**Defect formation energy, maximum shift of a host atom and outward shift of the neighbours of point defects in crystals that contain aluminium**

The defect formation energy, maximum shift of a host atom and outward shift of the neighbours given here for 12 point defects in crystals that contain aluminium come from PET-MAD-S 1.6 calculations in UPET 0.3.1.

```
crystal         crystal structure                                                                      defect  defect formation energy (eV)  max. shift of a host atom (Å)  mean outward shift of neighbours (Å)
AlPtMo6                      Pm-3                                         Pt-on-Al antisite, cell of 32 atoms                         1.203                            0.0                                 0.024
TiAlPt2                    P4/mmm  Al-on-Ti antisite, −1% biaxial strain in the (001) plane, cell of 48 atoms                         0.300                            0.0                                -0.004
Ta2Nb2Al10CuAg             I4/mmm                                         Al-on-Nb antisite, cell of 32 atoms                         1.897                            0.2                                 0.060
ScAlN2                         Cm                                   N vacancy (site 1 of 6), cell of 35 atoms                         4.430                            0.1                                 0.019
AlGaSe3                       R-3                                         Al-on-Ga antisite, cell of 30 atoms                        -1.090                            0.1                                -0.026
Al6Cu2Ru                    P-3m1                                         Al-on-Cu antisite, cell of 36 atoms                         0.808                            0.1                                 0.116
Al3In3Sb2AsP3                Pmm2                         P vacancy (next to 3 Al and 1 In), cell of 47 atoms                         3.333                            2.6                                -0.478
ThAlRh                      P-62m                        Rh vacancy (next to 6 Al and 3 Th), cell of 26 atoms                         3.298                            0.1                                -0.003
Ti2AlGa                      Pmmm                                                Ga vacancy, cell of 31 atoms                         2.929                            0.0                                -0.015
AlGa2InP4                   I-42m                                         Al-on-Ga antisite, cell of 32 atoms                        -0.455                            0.0                                -0.002
LiAl2Pt                   Heusler                                                Al vacancy, cell of 31 atoms                         1.457                            0.7                                -0.318
AlGa2InO6                      Cm                           In-on-Ga antisite (site 2 of 2), cell of 30 atoms                         0.896                            0.5                                 0.212
```

The outward shift of the neighbours and the defect formation energy show no clear relation in this table. The outward shift of the neighbours ranges from -0.478 Å for the P vacancy in Al3In3Sb2AsP3 to 0.212 Å for the In-on-Ga antisite in AlGa2InO6.

Each defect is neutral, and its energy is for exchange of atoms with the pure elements.